### Point defects in crystals that contain oxygen compared by maximum gap near the Fermi level, distance to the site's neighbours and change in volume per atom

Listed below are 10 point defects in crystals that contain oxygen together with their maximum gap near the Fermi level, distance to the site's neighbours and change in volume per atom, as calculated in the unnamed code at the r2SCAN+D3(BJ) level.

```
crystal     crystal structure                      defect  max. gap near the Fermi level (eV)  mean distance to neighbours (Å)  change in volume (%)
SrTiO3                 I4/mcm  Zr-doped, cell of 40 atoms                               2.971                             2.59                  −1.5
LaAlO3                   R-3c  Ca-doped, cell of 40 atoms                               4.432                             2.68                  −0.7
HfO2                   Pca2_1   H-doped, cell of 24 atoms                               3.431                             2.21                  −0.4
V2O5                     Pmmn  Zr-doped, cell of 28 atoms                               1.409                             2.07                   1.0
BaGeB2O6                  R-3                    7.14% Al                               4.888                             1.77                   1.1
HfNb3O6                   R-3  Se-doped, cell of 40 atoms                               1.088                             2.55                   2.3
ScNbO4                   P2/c  Ca-doped, cell of 24 atoms                               3.977                             2.29                   3.0
MgAl2O4                  Cmcm  Se-doped, cell of 70 atoms                               4.294                             2.26                   3.3
Al2Ga2SnO8               C2/m                    4.17% Cl                               3.316                             2.42                   4.8
SnO2                     Pbcn                     12.5% F                               1.125                             2.24                   6.1
```

The largest maximum gap near the Fermi level in the table belongs to BaGeB2O6 with 7.14% Al, at 4.888 eV, and the smallest to Se-doped HfNb3O6, at 1.088 eV. Across the table, the change in volume per atom does not follow the maximum gap near the Fermi level in any clear way. If we separate out the 3 crystals that contain aluminium, their mean maximum gap near the Fermi level comes to 4.014 eV, compared with 2.698 eV for the rest.